This table gives the lattice parameter a and density of states near the Fermi level of 6 crystals of space group P2/m that contain silver as calculated with PBEsol in Quantum ESPRESSO 7.5. The mean atomic mass in the table is not a calculated result but follows directly from the formula.

```
crystal   a (Å)  mean atomic mass (u)  DOS within 0.2 eV of the Fermi level (states/eV per atom)
Ag3AuSn4   5.53                 124.4                                                       0.36
AgAuRh2    4.79                 127.7                                                       1.36
CoCuAg2    4.68                  84.6                                                       0.91
Al2CuAg    4.55                  56.3                                                       0.32
Ni2AgAu    4.55                 105.6                                                       1.10
AlCu2Ag    4.43                  65.5                                                       0.30
```

The lattice parameter a and the mean atomic mass move mostly in the same direction: a larger lattice parameter a usually goes with a higher mean atomic mass. Compare Ag3AuSn4 with AgAuRh2: although Ag3AuSn4 has the larger lattice parameter a, 5.53 Å as opposed to 4.79 Å, its mean atomic mass (124.4 u) is lower than that of AgAuRh2 (127.7 u). If only the 3 crystals that contain gold are taken, the mean lattice parameter a is 4.96 Å. For the crystals that remain it is 4.55 Å.